Crystals of space group R3m and their lattice parameter a and minimum direct gap

Listed here are 7 crystals of space group R3m with their lattice parameter a and minimum direct gap. The values come from calculations with PBE+U, run in VASP. As with all calculations of this kind, the results do not show whether each crystal can be made, and some exist only on paper.

```
crystal,a (Å),minimum direct gap (eV)
PbTiO3,5.66,2.428
V2MnCoSb2,4.14,0.667
V2MnCoP2,3.81,0.648
Zn4Se3O,3.86,0.198
V2MnCoBi2,4.25,0.772
Zn2TeS,4.10,0.461
V2MnCoAs2,3.93,0.771
```

- PbTiO3 shows the largest minimum direct gap in the table (2.428 eV), while Zn4Se3O shows the smallest (0.198 eV).
- In most cases, a crystal whose minimum direct gap is larger also has a larger lattice parameter a.
- Against the trend, V2MnCoP2 combines a larger minimum direct gap than Zn4Se3O (0.648 eV versus 0.198 eV) with a smaller lattice parameter a (3.81 Å versus 3.86 Å).
- Replacing one element by the next in its group gives no steady trend in minimum direct gap: V2MnCoP2 0.648 eV, V2MnCoAs2 0.771 eV, V2MnCoSb2 0.667 eV, V2MnCoBi2 0.772 eV.